### Calculated formation energy and density of crystals of space group Pm

Listed below are 13 crystals of space group Pm with their formation energy and density, as obtained from PBE calculations in VASP. Unlike the other columns, the mean atomic mass is determined by the composition alone and does not come from the calculations.

```
crystal       formation energy (eV/atom)  density (g/cm³)  mean atomic mass (u)
NiPt2RuSi4                        -0.622              9.7                 82.78
CsRbP2H4O8                        -1.849              2.9                 25.77
Zr2NiPtSi4                        -0.670              7.5                 68.57
TiSiSn2O8                         -2.146              5.6                 36.78
EuGa2Se2S2                        -1.068              4.8                 73.35
Cd4Fe2Te3Se3                      -0.257              5.4                 98.42
AlIn3N4                           -0.219              6.1                 53.43
CoNi2Cu4Ir                         0.051             10.8                 77.84
In3Ag3SnSb                         0.033              7.6                113.57
In2Au3Sn3                         -0.102              9.8                147.08
BaSrPb2S4O16                      -1.853              5.0                 42.65
Cd3PbTe2Se2                       -0.460              5.6                119.70
PdPt3Si2Ge2                       -0.536             11.5                111.64
```

The highest formation energy in the table is found for CoNi2Cu4Ir (0.051 eV/atom), the lowest for TiSiSn2O8 (-2.146 eV/atom). A tendency is seen for the formation energy to be higher where the mean atomic mass is higher. Against this tendency, the formation energy of Cd3PbTe2Se2 (-0.460 eV/atom) is lower than that of CoNi2Cu4Ir (0.051 eV/atom), even though the mean atomic mass of Cd3PbTe2Se2 (119.70 u) is higher than that of CoNi2Cu4Ir (77.84 u). Averaged over the 3 crystals that contain oxygen, the formation energy is -1.949 eV/atom. For the other crystals the average is -0.385 eV/atom.